r2SCAN calculations in the unnamed code supplied the outward shift of the neighbours, maximum atomic spin moment, maximum gap near the Fermi level and maximum shift of a host atom of the 6 bromine vacancies in crystals that contain bromine in the following table.

```
crystal    crystal structure                               defect  mean outward shift of neighbours (Å)  max. spin moment of an atom (μB)  max. gap near the Fermi level (eV)  max. shift of a host atom (Å)
Li6PBrO5               F-43m         Br vacancy, cell of 51 atoms                                -0.008                              0.01                               3.860                            0.0
Li6BrClO2             P4/mmm         Br vacancy, cell of 39 atoms                                -0.036                              0.02                               2.442                            0.1
LiBr               rock salt         Br vacancy, cell of 53 atoms                                -0.052                              0.02                               3.572                            0.1
CsCaBr3             P6_3/mmc         Br vacancy, cell of 29 atoms                                -0.089                              0.08                               3.642                            0.3
TiPBr                      –  Br vacancy, sheet, cell of 35 atoms                                 0.191                              0.09                               1.278                            0.2
CsVBr3              P6_3/mmc         Br vacancy, cell of 29 atoms                                -0.016                              2.73                               1.483                            0.1
```

Sorting the table by maximum gap near the Fermi level shows the maximum atomic spin moment decreasing for the most part. A departure from this is found for the Br vacancy in CsCaBr3 and the Br vacancy in Li6BrClO2. Although the maximum gap near the Fermi level of the Br vacancy in CsCaBr3 is larger (3.642 eV versus 2.442 eV), its maximum atomic spin moment is larger (0.08 μB versus 0.02 μB). The Br vacancy in Li6PBrO5 shows the largest maximum gap near the Fermi level in the table (3.860 eV), the Br vacancy in TiPBr the smallest (1.278 eV). A mean maximum gap near the Fermi level of 3.291 eV is found for the 3 crystals that contain lithium, and of 2.134 eV for the rest.